This table collects calculated values of distance to the site's neighbours and change in volume per atom for 8 point defects in crystals that contain tellurium. The calculations used PBE as implemented in the unnamed code.

| crystal | crystal structure | defect | mean distance to neighbours (Å) | change in volume (%) |
|---|---|---|---|---|
| Ge2Sb2Te5 | Cm | Pb-doped, cell of 36 atoms | 3.212 | 0.7 |
| SnPb4Te2Se3 | Cm | Bi-doped, cell of 30 atoms | 3.237 | 0.3 |
| SnPb3Te3Se | P4/mmm | Bi-doped, cell of 32 atoms | 3.169 | 0.1 |
| PdTe2 | Pa-3 | 6.25% Br | 2.932 | -0.1 |
| Sn4PbTe4Se | Fmm2 | Bi-doped, cell of 30 atoms | 3.195 | -0.6 |
| Cd2TeSe | P-4m2 | V-doped, cell of 32 atoms | 2.615 | -0.9 |
| MgZn2HgTe4 | P-4m2 | Cu-doped, cell of 32 atoms | 2.612 | -1.0 |
| Sn3PbTe4 | Pm-3m | P-doped, cell of 32 atoms | 2.939 | -2.6 |

Of all crystals in the table, Bi-doped SnPb4Te2Se3 has the largest distance to the site's neighbours, at 3.237 Å. The smallest distance to the site's neighbours belongs to Cu-doped MgZn2HgTe4, at 2.612 Å. Where the change in volume per atom is larger, the distance to the site's neighbours is usually larger too. Compare V-doped Cd2TeSe with P-doped Sn3PbTe4. The change in volume per atom is -0.9 % for V-doped Cd2TeSe and -2.6 % for P-doped Sn3PbTe4. The distance to the site's neighbours, however, is 2.615 Å for V-doped Cd2TeSe and 2.939 Å for P-doped Sn3PbTe4, so it is smaller for V-doped Cd2TeSe.